We calculated the maximum atomic spin moment and maximum gap near the Fermi level of 9 point defects in crystals that contain silicon with HSE06, using VASP 6.6.1. The results are shown in the table below. These calculations did not relax the structures themselves. The structures had already been relaxed with r2SCAN.

```
crystal    crystal structure                      defect  max. spin moment of an atom (μB)  max. gap near the Fermi level (eV)
Cd2SiGeO6                 R3  Ga-doped, cell of 40 atoms                             0.106                                 3.3
ZrSiO4                I4_1/a   B-doped, cell of 60 atoms                             0.208                                 4.8
Y2Si2O7                 C2/m  Sr-doped, cell of 33 atoms                             0.292                                 5.8
SiGe3O8                   P2  In-doped, cell of 24 atoms                             0.322                                 3.2
MgSiO3                  Cmcm   B-doped, cell of 60 atoms                             0.582                                 5.0
SiN2                    Pa-3   W-doped, cell of 48 atoms                             1.563                                 2.2
Si2SnN4                   Pm  Cr-doped, cell of 28 atoms                             1.906                                 2.3
SiC                   P6_3mc  Cr-doped, cell of 48 atoms                             2.144                                 2.5
SiO2                   I-42d                    12.5% Fe                             3.390                                 2.3
```

- Among these crystals, the maximum atomic spin moment is largest for SiO2 with 12.5% Fe, where it reaches 3.390 μB. It is smallest for Ga-doped Cd2SiGeO6, at 0.106 μB.
- In this table, a larger maximum gap near the Fermi level mostly comes with a smaller maximum atomic spin moment. We should read this as a tendency, since not every pair of crystals follows it.
- One exception is given by Sr-doped Y2Si2O7 and Ga-doped Cd2SiGeO6, with values of maximum gap near the Fermi level of 5.8 eV and 3.3 eV and values of maximum atomic spin moment of 0.292 μB and 0.106 μB. Here the crystal with the larger maximum gap near the Fermi level, Sr-doped Y2Si2O7, has the larger maximum atomic spin moment.
- A second exception appears when we compare Cr-doped SiC with W-doped SiN2. The maximum gap near the Fermi level of Cr-doped SiC is 2.5 eV, against 2.2 eV for W-doped SiN2, yet its maximum atomic spin moment of 2.144 μB is larger than the 1.563 μB of W-doped SiN2.
- If we pick out the 6 crystals that contain oxygen, their mean maximum atomic spin moment comes to 0.817 μB. The others have a mean maximum atomic spin moment of 1.871 μB.